Listed are 10 sheets that contain sulfur and their ionisation energy and band gap. The calculations used r2SCAN and were carried out in GPAW 26.7.0. Relaxation of the structures was done earlier, using PBE.

```json
[
  {"crystal": "Hf3SeS5", "ionisation energy (eV)": 6.47, "band gap (eV)": 1.4},
  {"crystal": "ZrHfSe2S2", "ionisation energy (eV)": 6.14, "band gap (eV)": 0.9},
  {"crystal": "Sc2Se2S", "ionisation energy (eV)": 6.77, "band gap (eV)": 1.7},
  {"crystal": "VReMo2S8", "ionisation energy (eV)": 5.93, "band gap (eV)": 1.4},
  {"crystal": "Bi2Se2S", "ionisation energy (eV)": 6.27, "band gap (eV)": 1.2},
  {"crystal": "ZrS2", "ionisation energy (eV)": 6.80, "band gap (eV)": 1.5},
  {"crystal": "TiS2", "ionisation energy (eV)": 6.06, "band gap (eV)": 0.3},
  {"crystal": "GaInS2", "ionisation energy (eV)": 6.62, "band gap (eV)": 2.3},
  {"crystal": "HfS2", "ionisation energy (eV)": 6.73, "band gap (eV)": 1.7},
  {"crystal": "Hf4Se5S3", "ionisation energy (eV)": 6.04, "band gap (eV)": 1.0}
]
```

At one end of the ionisation energy column stands ZrS2 with 6.80 eV. At the other end stands VReMo2S8 with 5.93 eV. There is a broad trend in the table. A larger band gap tends to go with a higher ionisation energy, though not in every case. VReMo2S8 and ZrHfSe2S2 go against this. Although VReMo2S8 has the larger band gap of the two (1.4 eV and 0.9 eV), its ionisation energy of 5.93 eV is lower than the 6.14 eV of ZrHfSe2S2.